For 9 crystals of space group I-4m2, the elastic constant C13, maximum zone-centre phonon frequency without LO shift and elastic constant C33 were calculated with r2SCAN, using VASP 6.6.1. The table collects the results.

```
crystal     C13 (GPa)  max. phonon at Γ, no LO shift (cm⁻¹)  C33 (GPa)
AlIn2As3        48.73                                   350       91.7
Be2Cd3Se4S      53.84                                   508      100.0
AlIn4Sb5        35.06                                   306       67.0
Ga3As2P         51.89                                   355      123.0
Cd3Se2S         48.93                                   258       65.9
Mg3Be2Se4S      49.99                                   527      100.7
Cd2HgTe3        34.67                                   147       51.0
Mg3Se2S         46.67                                   359       66.6
GaIn2As3        46.19                                   242       92.6
```

There is a tendency for the maximum zone-centre phonon frequency without LO shift to be higher in crystals whose elastic constant C13 is higher. Compare Cd3Se2S with Mg3Se2S: a higher elastic constant C13 for Cd3Se2S (48.93 GPa against 46.67 GPa) comes with a lower maximum zone-centre phonon frequency without LO shift (258 cm⁻¹ against 359 cm⁻¹). Nearly the same elastic constant C13 does not mean the same maximum zone-centre phonon frequency without LO shift, as AlIn4Sb5 (35.06 GPa, 306 cm⁻¹) and Cd2HgTe3 (34.67 GPa, 147 cm⁻¹) show. The maximum zone-centre phonon frequency without LO shift ranges from 147 cm⁻¹ for Cd2HgTe3 to 527 cm⁻¹ for Mg3Be2Se4S. The 4 crystals that contain sulfur have a mean maximum zone-centre phonon frequency without LO shift of 413 cm⁻¹, the others one of 280 cm⁻¹.